This log entry collects the ionisation energy, layer spacing and energy above the bulk of 8 sheets that contain scandium, calculated at the rev-vdW-DF2 level in VASP 6.6.1.

```
crystal        form  ionisation energy (eV)  layer spacing (Å)  energy above the bulk (J/m²)
ScAlCl6    2 layers                     8.1              5.851                          0.20
ScHO2      3 layers                     5.5              6.490                          0.80
Sc2Te2Se   2 layers                     5.4              9.855                          0.36
Sc2Ge2Se5  2 layers                     6.0             15.882                          0.29
ScFeCl6    2 layers                     7.5              5.838                          0.21
Sc4Te5Se   2 layers                     5.5              9.944                          0.35
ScSiTe3    2 layers                     5.5              7.089                          0.30
Sc2Ge2S5   2 layers                     6.2             15.160                          0.29
```

ScHO2 has the highest energy above the bulk of the set, 0.80 J/m², while the lowest energy above the bulk is that of ScAlCl6, 0.20 J/m². On the whole, energy above the bulk and ionisation energy move in opposite directions. Where the energy above the bulk is higher, the ionisation energy is mostly lower. Compared with Sc2Te2Se, ScHO2 has a higher energy above the bulk, 0.80 J/m² against 0.36 J/m², and nevertheless a higher ionisation energy, 5.5 eV against 5.4 eV.